This brief covers 9 films that contain cobalt. For each, it gives surface energy and mean nearest-neighbour distance. The values come from PET-OMat-S calculations run in UPET 0.3.1.

<table>
<tr><th>crystal</th><th>crystal structure</th><th>film</th><th>surface energy (J/m²)</th><th>mean nearest-neighbour distance (Å)</th></tr>
<tr><td>CoCu(10-10)</td><td>NiAs type</td><td>6.4 Å</td><td>1.800</td><td>2.43</td></tr>
<tr><td>MnFe2Co(010)</td><td>Cmmm</td><td>3.9 Å</td><td>2.356</td><td>2.36</td></tr>
<tr><td>FeCo2Se4(001)</td><td>C2/m</td><td>16.1 Å</td><td>0.857</td><td>2.31</td></tr>
<tr><td>CoNiIrSi6(11-20)</td><td>P3m1</td><td>7.7 Å</td><td>1.331</td><td>2.32</td></tr>
<tr><td>AlCo(110)</td><td>CsCl type</td><td>10.0 Å</td><td>2.087</td><td>2.44</td></tr>
<tr><td>CoNiB(010)</td><td>Ima2</td><td>7.4 Å</td><td>2.874</td><td>2.00</td></tr>
<tr><td>HfCoNiSi2(100)</td><td>P4/nmm</td><td>3.7 Å</td><td>2.053</td><td>2.28</td></tr>
<tr><td>Al2CoNi(100)</td><td>Pmma</td><td>4.0 Å</td><td>1.797</td><td>2.47</td></tr>
<tr><td>CoRuSi2(100)</td><td>P2_1</td><td>9.1 Å</td><td>2.404</td><td>2.32</td></tr>
</table>

No clear trend links the surface energy to the mean nearest-neighbour distance here. CoNiB(010) has the highest surface energy in the table: 2.874 J/m². FeCo2Se4(001) has the lowest: 0.857 J/m².